For 11 crystals that contain oxygen, the band gap and volume per atom were calculated with PBEsol, using the unnamed code, and are listed below.

```
crystal,structure,band gap (eV),volume per atom (Å³)
TiGeO4,F-43m,4.42,22.6
SiGeO4,P-6m2,4.13,18.9
Zr3PbO4F6,Fm-3m,2.77,11.6
CsCuH2O2,C2,2.34,17.8
CeO2,I4_1/amd,1.76,17.7
TaNb3O8,P2/m,0.00,11.7
BaSrCuO3,Pmmn,0.00,15.3
MnFe2O4,F-43m,0.00,10.2
WO2,Pnma,0.00,11.9
LaY2TiO6,P3m1,0.00,12.9
AlWO4,Cmmm,0.00,9.9
```

Of all entries, TiGeO4 has the largest volume per atom (22.6 Å³) and AlWO4 the smallest volume per atom (9.9 Å³). As a tendency, the crystals with the larger volumes per atom also have the larger band gaps. Compared with Zr3PbO4F6, BaSrCuO3 has a larger volume per atom (15.3 Å³ against 11.6 Å³) but a band gap that is smaller (0.00 eV against 2.77 eV). This pair runs against the tendency. Zr3PbO4F6 and TaNb3O8 have nearly the same volume per atom (11.6 Å³ and 11.7 Å³) but clearly different band gaps (2.77 eV and 0.00 eV).

As a rule, PBEsol yields band gaps smaller than those measured.